## Table of outward shift of the neighbours, defect formation energy and maximum shift of a host atom for zinc vacancies

The table lists 16 zinc vacancies together with their outward shift of the neighbours, defect formation energy and maximum shift of a host atom. All values were calculated with MACE-MPA-0 in MACE 0.3.16.

```
crystal      crystal structure                                                                  defect  mean outward shift of neighbours (Å)  defect formation energy (eV)  max. shift of a host atom (Å)
ZnAg3                 P6_3/mmc                                            Zn vacancy, cell of 23 atoms                                 -0.01                          0.88                            0.0
ZnPb                 CsCl type                                            Zn vacancy, cell of 31 atoms                                 -0.01                          0.07                            0.0
ZnAu                 CsCl type                                            Zn vacancy, cell of 31 atoms                                 -0.05                          0.11                            0.0
Zr4ZnGeC2                P-6m2                                            Zn vacancy, cell of 31 atoms                                  0.00                          1.51                            0.1
Mn2ZnSe4                spinel                                            Zn vacancy, cell of 27 atoms                                  0.00                          0.88                            0.1
Mg3Zn3SeS5                P3m1                              Zn vacancy (site 2 of 3), cell of 47 atoms                                  0.08                          3.71                            0.1
MgZnO2                  P4/mmm                                            Zn vacancy, cell of 31 atoms                                  0.13                          2.82                            0.1
Mg3Zn5Se4S4                 Pm                              Zn vacancy (site 4 of 5), cell of 31 atoms                                  0.00                          3.07                            0.2
ZnCdSeS                   P3m1  Zn vacancy, −1.5% biaxial strain in the (0001) plane, cell of 35 atoms                                 -0.06                          2.01                            0.2
Zn4HgTe5                   R3m                              Zn vacancy (site 4 of 4), cell of 29 atoms                                 -0.07                          1.85                            0.2
Zn5HgSe6                    Pm                              Zn vacancy (site 1 of 5), cell of 23 atoms                                 -0.09                          2.45                            0.2
Zn4GeSnO8                F-43m                                            Zn vacancy, cell of 27 atoms                                  0.11                          4.79                            0.2
Zn2HgS3                 P6_3mc                              Zn vacancy (site 1 of 2), cell of 35 atoms                                  0.02                          3.38                            0.2
MgZn3HgS5                  R3m                              Zn vacancy (site 2 of 3), cell of 29 atoms                                  0.13                          3.83                            0.3
Mg2Zn2CdO5                  Cm                              Zn vacancy (site 1 of 2), cell of 29 atoms                                  0.25                          4.61                            0.3
MgZn4CdO6                   Cm                              Zn vacancy (site 1 of 4), cell of 35 atoms                                  0.35                          4.07                            0.7
```

- Compare any two crystals in the table. In most cases, the one with the larger maximum shift of a host atom also has the higher defect formation energy.
- An example against the trend is the Zn vacancy in ZnCdSeS compared with the Zn vacancy in Mg3Zn3SeS5. With 0.2 Å against 0.1 Å, the Zn vacancy in ZnCdSeS has the larger maximum shift of a host atom. Its defect formation energy, however, is lower: 2.01 eV against 3.71 eV.
- Consider only the 4 crystals that contain oxygen. Their mean defect formation energy comes to 4.07 eV. The remaining crystals give a mean of 1.98 eV.

We consider neutral defects only. Each energy assumes that atoms are exchanged with the pure elements.